**Computed values of minimum direct gaps for crystals that contain sulfur**

My calculations with N12 in VASP 6.6.1 gave the minimum direct gaps of the 6 crystals that contain sulfur shown in the table. All structures were taken from an earlier relaxation with r2SCAN+D3(BJ). The mean atomic mass in the table is not a result of my calculations. It follows directly from the formula of each crystal.

```
crystal   structure  minimum direct gap (eV)  mean atomic mass (u)
Bi2TeS2        R-3m                     1.25                 121.9
HfS2         P2_1/m                     1.41                  80.9
WTeS            R3m                     1.49                 114.5
HfS2      CdI2 type                     1.91                  80.9
SiS2      CdI2 type                     2.16                  30.7
SeC2S2N2       Pnma                     2.32                  27.9
```

There is a rough trend in the table. The crystals with a higher mean atomic mass usually have a smaller minimum direct gap. I noticed at least one case that does not fit. With 114.5 u, the mean atomic mass of WTeS is higher than the 80.9 u of HfS2 (P2_1/m), but the minimum direct gap of WTeS is larger, at 1.49 eV against 1.41 eV. I found the largest minimum direct gap for SeC2S2N2, at 2.32 eV, while the smallest belongs to Bi2TeS2, at 1.25 eV.